Maximum zone-centre phonon frequency without LO shift, elastic constant C44 and lattice parameter a for a set of crystals of space group P4mm

The table lists maximum zone-centre phonon frequency without LO shift, elastic constant C44 and lattice parameter a for 7 crystals of space group P4mm, calculated with PBE+D3(BJ) in VASP.

\begin{tabular}{lrrr}
\hline
crystal & max. phonon at Γ, no LO shift (cm⁻¹) & C44 (GPa) & a (Å) \\
\hline
LuScI2O2 & 547.10 & 10.26 & 3.768 \\
MgPbO2 & 551.71 & 3.90 & 3.998 \\
Cu2ICl & 203.25 & 12.88 & 3.915 \\
Bi2IBrO2 & 441.34 & 16.87 & 3.967 \\
LuScBr2O2 & 581.72 & 5.02 & 3.669 \\
TlSbO2 & 448.87 & 22.83 & 3.801 \\
Ca2H2BrCl & 1029.70 & 30.57 & 3.807 \\
\hline
\end{tabular}

Of all entries, Ca2H2BrCl reaches the highest elastic constant C44, 30.57 GPa, while MgPbO2 has the lowest elastic constant C44, 3.90 GPa. Here the elastic constant C44 gives no clear indication of the maximum zone-centre phonon frequency without LO shift.